# Point defects in crystals that contain titanium, change in volume per atom, distance to the site's neighbours and density of states near the Fermi level

Calculated with PBEsol in VASP, the change in volume per atom, distance to the site's neighbours and density of states near the Fermi level of 9 point defects in crystals that contain titanium are listed here.

<table>
<tr><th>crystal</th><th>crystal structure</th><th>defect</th><th>change in volume (%)</th><th>mean distance to neighbours (Å)</th><th>DOS within 0.4 eV of the Fermi level (states/eV per atom)</th></tr>
<tr><td>HfTiN2</td><td>P4/mmm</td><td>Pb-doped, cell of 32 atoms</td><td>4.0</td><td>2.388</td><td>0.4</td></tr>
<tr><td>TiAl</td><td>Pmmm</td><td>Cd-doped, cell of 24 atoms</td><td>1.2</td><td>2.902</td><td>1.0</td></tr>
<tr><td>Ti5Ga4</td><td>P6_3/mcm</td><td>5% Hf</td><td>1.0</td><td>2.933</td><td>1.0</td></tr>
<tr><td>Ti</td><td>P6/mmm</td><td>2.78% Hf</td><td>0.8</td><td>2.872</td><td>1.1</td></tr>
<tr><td>TiSi</td><td>Cmmm</td><td>6.25% Nb</td><td>0.6</td><td>2.752</td><td>0.6</td></tr>
<tr><td>TiSi2</td><td>Cmcm</td><td>5% Ga</td><td>0.6</td><td>2.758</td><td>0.3</td></tr>
<tr><td>Ti4Si3Ge</td><td>P2/m</td><td>6.25% Ta</td><td>0.4</td><td>2.782</td><td>0.6</td></tr>
<tr><td>TiRh2W</td><td>P4/mmm</td><td>25% Mo</td><td>−0.3</td><td>2.738</td><td>0.9</td></tr>
<tr><td>ZrTi2</td><td>P-6m2</td><td>Ta-doped, cell of 36 atoms</td><td>−0.6</td><td>2.891</td><td>1.2</td></tr>
</table>

Of all entries, Pb-doped HfTiN2 has the largest change in volume per atom (4.0 %) and Ta-doped ZrTi2 the smallest (−0.6 %). Across these crystals, change in volume per atom and density of states near the Fermi level appear unrelated.